## Table of ionisation energy, band gap and electron affinity for sheets that contain zirconium

Listed below are the calculated ionisation energy, band gap and electron affinity of 10 sheets that contain zirconium. The calculations were done with r2SCAN in VASP 6.6.1. Before these calculations, the structures were relaxed with a different method, PBE+D3(BJ).

| crystal | form | ionisation energy (eV) | band gap (eV) | electron affinity (eV) |
|---|---|---|---|---|
| ZrP2H2O6 | 2 layers | 6.9 | 4.89 | 1.99 |
| ZrNCl | 2 layers | 6.9 | 2.12 | 4.75 |
| ZrHf2Se3S3 | single layer | 6.0 | 0.96 | 5.08 |
| ZrSnSe3S | single layer | 6.3 | 1.07 | 5.24 |
| ZrHf2S6 | 2 layers | 6.7 | 1.40 | 5.26 |
| ZrSe2 | 3 layers | 5.8 | 0.53 | 5.30 |
| ZrS2 | single layer | 6.7 | 1.42 | 5.30 |
| Zr2Hf2Se3S5 | 2 layers | 6.2 | 0.86 | 5.30 |
| ZrTiN2Cl2 | single layer | 7.0 | 1.45 | 5.54 |
| ZrSnS4 | single layer | 6.9 | 0.58 | 6.28 |

Looking down the table, one sees that the band gap mostly follows the ionisation energy: crystals with a higher ionisation energy usually have a larger band gap. The trend does not hold for ZrSnS4 and ZrSnSe3S. Although ZrSnS4 has the higher ionisation energy of the two (6.9 eV against 6.3 eV), its band gap is smaller than that of ZrSnSe3S (0.58 eV against 1.07 eV). Of all entries, ZrP2H2O6 shows the largest band gap, at 4.89 eV, while ZrSe2 shows the smallest band gap, at 0.53 eV.